Table: volume per atom and density for elemental crystals

Here we have 8 elemental crystals. For each one the table gives the volume per atom and density. These are calculated values, from PW91 runs in GPAW.

| crystal | structure | volume per atom (Å³) | density (g/cm³) |
|---|---|---|---|
| Pb | fcc | 31.55 | 10.90 |
| Ni | hcp | 10.99 | 8.87 |
| C | P6_3/mmc | 5.69 | 3.50 |
| Zn | fcc | 15.03 | 7.22 |
| Os | hcp | 14.20 | 22.25 |
| Sb | fcc | 27.65 | 7.31 |
| Nb | Pm-3m | 19.78 | 7.80 |
| Al | fcc | 16.60 | 2.70 |

Look at the density and volume per atom columns side by side. No clear trend appears in this set. The density follows from two numbers: the mean atomic mass and the volume per atom. Divide the first by the second. If they are in u and Å³, the factor 1.6605 converts the result to g/cm³. Zn and Sb have nearly equal density, 7.22 g/cm³ and 7.31 g/cm³. Yet for Zn the volume per atom is 15.03 Å³, and for Sb it is 27.65 Å³. Start with the extremes. Os has the highest density in the table, at 22.25 g/cm³. Al has the lowest, at 2.70 g/cm³. Volumes from PW91 are mostly slightly too large. As a result, the densities are slightly too low.